Results for crystals that contain silicon: minimum optical phonon frequency, Poisson's ratio, formation energy and minimum direct gap

Calculated values of minimum optical phonon frequency, Poisson's ratio, formation energy and minimum direct gap follow for 13 crystals that contain silicon. Method: PBE. Program: CP2K.

| crystal | structure | min. optical phonon at Γ (cm⁻¹) | Poisson's ratio | formation energy (eV/atom) | minimum direct gap (eV) |
|---|---|---|---|---|---|
| SnSiO4 | I-4m2 | 57.97 | 0.3166 | -1.7831 | 2.22 |
| HfPtSi | half-Heusler | 179.83 | 0.3159 | -1.0802 | 2.24 |
| RuSi | P2_13 | 158.14 | 0.2892 | -0.5851 | 0.33 |
| Hf5SiN8 | F-43m | 38.79 | 0.2873 | -1.6007 | 1.29 |
| HfNiSi | half-Heusler | 237.40 | 0.2678 | -0.8188 | 1.21 |
| HfSi2SnO8 | Immm | 66.69 | 0.2672 | -2.3604 | 2.17 |
| ZnSiO3 | Pnma | 147.62 | 0.2587 | -1.9675 | 3.37 |
| TiSi2SnO8 | Immm | 122.10 | 0.2570 | -2.2565 | 1.77 |
| TiNiSi | half-Heusler | 296.73 | 0.2534 | -0.7602 | 1.33 |
| Si4Ge5Sn | Cm | 55.99 | 0.1993 | 0.0534 | 0.50 |
| SiGe | P-3m1 | 78.23 | 0.1979 | 0.0462 | 0.60 |
| Si3Ge5 | P-43m | 88.35 | 0.1936 | 0.0350 | 0.54 |
| TiSiO4 | Pmc2_1 | 47.37 | 0.1739 | -2.8452 | 3.57 |

The Poisson's ratio of SnSiO4 is the highest in the set (0.3166). The Poisson's ratio of TiSiO4 is the lowest (0.1739). Knowing the minimum optical phonon frequency of a crystal in this table does not help predict its Poisson's ratio. For crystals that contain germanium (3 of them), the average Poisson's ratio is 0.1969. For the others it is 0.2687.